**Crystals that contain silicon and their densities of states near the Fermi level**

Here are 6 crystals that contain silicon. The columns show densities of states near the Fermi level. These are calculated values. The method is PBE, and the program is Quantum ESPRESSO. Before these calculations, the structures were relaxed. The method for that step was rev-vdW-DF2. The atomic mass values are not results of the calculations. They follow from the composition in the formula.

| crystal | DOS within 0.2 eV of the Fermi level (states/eV per atom) | mean atomic mass (u) |
|---|---|---|
| CdSiSe2 (P-6m2) | 0.25 | 74.61 |
| NbSiSnC (Pmm2) | 0.63 | 62.93 |
| CdSiS2 (P-6m2) | 0.20 | 51.15 |
| CdSiO2 (P-6m2) | 0.06 | 43.12 |
| Si3GeC6 (R3m) | 0.17 | 22.90 |
| BeSiN2 (P-6m2) | 0.10 | 16.28 |

NbSiSnC has the highest density of states near the Fermi level in the table, at 0.63 states/eV per atom. CdSiO2 has the lowest, at 0.06 states/eV per atom. A higher density of states near the Fermi level mostly goes with a higher mean atomic mass. The link is not strict. NbSiSnC and CdSiSe2 break this trend. NbSiSnC has the higher density of states near the Fermi level of the two, 0.63 states/eV per atom against 0.25 states/eV per atom. Yet its mean atomic mass is lower: 62.93 u against 74.61 u.